This section reports change in volume per atom and distance to the site's neighbours of 10 point defects in crystals that contain silicon, computed with PBE in VASP 6.6.1.

```
crystal     crystal structure                                             defect  change in volume (%)  mean distance to neighbours (Å)
Na2Al2SiGe               P4mm                         Zr-doped, cell of 24 atoms                  0.07                             3.27
HfSiC2                   P3m1                                            5.56% P                  3.01                             2.37
SiGe                    I-4m2                                           6.67% As                  0.10                             2.49
Si7Ge                     R3m                          B-doped, cell of 32 atoms                 −2.84                             2.11
Si                        R-3                         Sb-doped, cell of 32 atoms                  2.19                             2.64
PdPtSi2                Pmc2_1  6.25% Sn, +2.4% biaxial strain in the (010) plane                  1.24                             2.79
Si2Sn                   I-4m2                                           12.5% As                  2.18                             2.53
Si2C3                   I-4m2                                            3.33% B                  0.81                             1.91
TiPtSi           half-Heusler                         Ir-doped, cell of 24 atoms                 −0.05                             2.53
SiC               zinc blende                                            12.5% P                  7.48                             2.18
```

No clear relation between the distance to the site's neighbours and the change in volume per atom is apparent in this table. The largest change in volume per atom in the table belongs to SiC with 12.5% P (7.48 %), the smallest to B-doped Si7Ge (−2.84 %).